**Films that contain nitrogen: ionisation energy and electron affinity**

Calculations with optB88-vdW in CP2K 2026.2 gave ionisation energy and electron affinity for 7 films that contain nitrogen, as tabulated below. Structural relaxation was done separately, with r2SCAN, before these runs.

\begin{tabular}{lrrrr}
\hline
crystal & crystal structure & film & ionisation energy (eV) & electron affinity (eV) \\
\hline
Ga5AsP3N(100) & Imm2 & 7.5 Å & 5.147 & 4.694 \\
GaIn5N6(10-10) & P31m & 5.2 Å & 5.278 & 5.056 \\
Sc3AlN4(11-20) & R-3m & 4.6 Å & 3.727 & 3.623 \\
YScInN3(010) & Imm2 & 9.4 Å & 4.152 & 2.880 \\
Sc5InN6(100) & C2/m & 9.6 Å & 3.775 & 3.090 \\
Al4PN3(11-20) & P3m1 & 4.9 Å & 5.339 & 3.816 \\
Ge2SiN4(010) & P2\_1/m & 7.6 Å & 6.054 & 5.040 \\
\hline
\end{tabular}

The largest electron affinity in the table belongs to GaIn5N6(10-10) at 5.056 eV, the smallest to YScInN3(010) at 2.880 eV. Crystals with a higher ionisation energy mostly have a larger electron affinity as well. YScInN3(010) and Sc3AlN4(11-20) run against this tendency. YScInN3(010) has the higher ionisation energy, 4.152 eV against 3.727 eV, yet its electron affinity is smaller: 2.880 eV against 3.623 eV. Averaged over the 3 crystals that contain scandium, electron affinity is 3.198 eV. Over the other crystals it is 4.652 eV.